# Computed density and lattice parameter a for a set of crystals of space group I-4m2 that contain antimony

The table below collects the calculated density and lattice parameter a of 7 crystals of space group I-4m2 that contain antimony, obtained with MACE-MPA-0+D3(BJ) in MACE 0.3.16.

```
crystal     density (g/cm³)   a (Å)
Al2In3Sb5              5.19  4.4863
In5Sb2As3              5.58  4.4514
In5SbAs4               5.53  4.3864
Al2Ga3Sb5              5.03  4.3371
AlGa4Sb5               5.29  4.3337
In5SbAs2P2             5.26  4.3251
Ga3Sb2As               5.47  4.2142
```

Judging from this table, the density says little about the lattice parameter a. Of the crystals listed, In5Sb2As3 has the highest density, 5.58 g/cm³, and Al2Ga3Sb5 the lowest, 5.03 g/cm³. On average, the density is 5.17 g/cm³ for the 3 crystals that contain aluminium, against 5.46 g/cm³ for the rest.